# Computed formation energy, maximum zone-centre phonon frequency without LO shift, mean nearest-neighbour distance and density: crystals that contain lead

For this exercise we took 13 crystals that contain lead and calculated their formation energy, maximum zone-centre phonon frequency without LO shift, mean nearest-neighbour distance and density with PET-OMat-S, using UPET 0.3.1. The results are in the table.

| crystal | structure | formation energy (eV/atom) | max. phonon at Γ, no LO shift (cm⁻¹) | mean nearest-neighbour distance (Å) | density (g/cm³) |
|---|---|---|---|---|---|
| Mn2NiAuPb2 | R3m | 0.16 | 205 | 2.62 | 10.45 |
| Au4SnPbP4 | Amm2 | -0.16 | 485 | 2.41 | 9.61 |
| Ga2Pb | cubic Laves | 0.05 | 165 | 3.11 | 8.02 |
| Pb8Te4SeS3 | R-3m | -0.47 | 148 | 3.11 | 7.73 |
| Pb6SeS5 | P-3m1 | -0.55 | 223 | 3.01 | 7.45 |
| SnPb4Se4S | C2/m | -0.54 | 170 | 3.03 | 7.42 |
| Sn2Pb3Te4Se | R3m | -0.39 | 140 | 3.19 | 7.22 |
| AlAuPbAs2 | Pmmm | 0.15 | 266 | 2.72 | 6.84 |
| RuPbP2 | R3m | 0.05 | 367 | 2.36 | 6.63 |
| Ge2SnPb | P3m1 | 0.15 | 210 | 2.73 | 6.17 |
| Pb2TeSe | P-4m2 | -0.32 | 117 | 3.03 | 5.74 |
| Cd3PbTe4 | Amm2 | -0.38 | 128 | 2.91 | 5.55 |
| Au2PbS3 | Cc | -0.07 | 330 | 2.37 | 5.48 |

Next we compared the maximum zone-centre phonon frequency without LO shift with the mean nearest-neighbour distance. Crystals with a higher maximum zone-centre phonon frequency without LO shift mostly had a smaller mean nearest-neighbour distance, though not in every case. The trend breaks for Ga2Pb and Cd3PbTe4. Although the maximum zone-centre phonon frequency without LO shift of Ga2Pb is higher (165 cm⁻¹, compared with 128 cm⁻¹ for Cd3PbTe4), the mean nearest-neighbour distance of Ga2Pb is larger (3.11 Å, compared with 2.91 Å). Of all the crystals, Sn2Pb3Te4Se had the largest mean nearest-neighbour distance (3.19 Å), while RuPbP2 had the smallest (2.36 Å).